**Crystals that contain titanium: density, volume per atom and minimum direct gap**

Using CP2K 2026.2 with PBE, we calculated the density, volume per atom and minimum direct gap of 8 crystals that contain titanium. The results are tabulated here. No calculation enters the mean atomic mass, which is fixed by the formula.

```json
[
  {"crystal": "Rb2TiCl6 (Fm-3m)", "density (g/cm³)": 2.673, "volume per atom (Å³)": 29.8, "mean atomic mass (u)": 47.94, "minimum direct gap (eV)": 2.2},
  {"crystal": "LaTiNO2 (Pmma)", "density (g/cm³)": 6.161, "volume per atom (Å³)": 12.5, "mean atomic mass (u)": 46.56, "minimum direct gap (eV)": 0.8},
  {"crystal": "ZrTiS4 (P2_12_12)", "density (g/cm³)": 3.500, "volume per atom (Å³)": 21.1, "mean atomic mass (u)": 44.56, "minimum direct gap (eV)": 0.6},
  {"crystal": "TiGe2O6 (C222)", "density (g/cm³)": 2.945, "volume per atom (Å³)": 18.1, "mean atomic mass (u)": 32.12, "minimum direct gap (eV)": 3.9},
  {"crystal": "ZrTi3O8 (C2/m)", "density (g/cm³)": 4.469, "volume per atom (Å³)": 11.2, "mean atomic mass (u)": 30.23, "minimum direct gap (eV)": 1.9},
  {"crystal": "Ca3ZrTi2O9 (P4/mmm)", "density (g/cm³)": 3.936, "volume per atom (Å³)": 12.7, "mean atomic mass (u)": 30.08, "minimum direct gap (eV)": 1.9},
  {"crystal": "TiSi2SnO8 (P3)", "density (g/cm³)": 2.486, "volume per atom (Å³)": 19.5, "mean atomic mass (u)": 29.23, "minimum direct gap (eV)": 3.5},
  {"crystal": "Ti2SiO6 (C2)", "density (g/cm³)": 2.335, "volume per atom (Å³)": 17.4, "mean atomic mass (u)": 24.42, "minimum direct gap (eV)": 3.6}
]
```

In general, density falls as minimum direct gap rises in this set. An exception is TiGe2O6, whose minimum direct gap of 3.9 eV exceeds that of TiSi2SnO8 (3.5 eV), yet whose density (2.945 g/cm³) is higher than that of TiSi2SnO8 (2.486 g/cm³). Minimum direct gaps range from 0.6 eV for ZrTiS4 to 3.9 eV for TiGe2O6. On average, minimum direct gap is 1.5 eV for the 3 crystals that contain zirconium and 2.8 eV for the rest.